Debye temperature, mean nearest-neighbour distance, elastic constant C44 and elastic constant C12 of crystals that contain boron

Below are 15 crystals that contain boron. For each, the Debye temperature, mean nearest-neighbour distance, elastic constant C44 and elastic constant C12 are given. The values come from MACE-MPA-0 calculations in MACE 0.3.16.

\begin{tabular}{lrrrr}
\hline
crystal & elastic Debye temperature (K) & mean nearest-neighbour distance (Å) & C44 (GPa) & C12 (GPa) \\
\hline
VBO3 (R-3c) & 690.51 & 1.523 & 62.6 & 185.9 \\
SnPbB2O6 (R-3) & 403.22 & 1.577 & 39.5 & 79.2 \\
AgSnBO4 (I-4) & 270.78 & 1.688 & 17.8 & 72.3 \\
YB6 (Pm-3m) & 577.77 & 1.836 & 18.8 & 67.4 \\
LaB6 (Pm-3m) & 719.94 & 1.871 & 77.2 & 94.2 \\
CrAl2B6 (R-3m) & 882.44 & 1.885 & 66.5 & 207.8 \\
VB2 (P6\_3/mmc) & 1037.99 & 1.897 & 197.6 & 177.1 \\
TaB2 (P6/mmm) & 665.81 & 2.009 & 287.4 & 61.9 \\
GaBP2 (P3m1) & 464.40 & 2.084 & 45.6 & 57.2 \\
HoB2 (P6/mmm) & 596.31 & 2.143 & 132.6 & 44.4 \\
InB4Sb4P (I-4) & 294.09 & 2.203 & 39.5 & 76.6 \\
AlGaB2As4 (P-42m) & 363.91 & 2.236 & 47.9 & 57.1 \\
Hf8BN3O4 (R-3m) & 376.60 & 2.254 & 90.9 & 156.5 \\
Ni6Sn2B (P-62m) & 301.62 & 2.281 & 64.0 & 141.8 \\
In2BP3 (P3m1) & 256.89 & 2.294 & 21.8 & 61.3 \\
\hline
\end{tabular}

The Debye temperature is highest for VB2, 1037.99 K, and lowest for In2BP3, 256.89 K. In most cases a higher Debye temperature goes with a higher elastic constant C44. This is a tendency, not a law. Not every pair fits. For YB6 the Debye temperature is 577.77 K and the elastic constant C44 is 18.8 GPa. For Ni6Sn2B they are 301.62 K and 64.0 GPa. The elastic constant C44 of YB6 is lower, although its Debye temperature is higher. For the 3 crystals that contain tin, the Debye temperature averages 325.21 K. The remaining crystals average 577.22 K.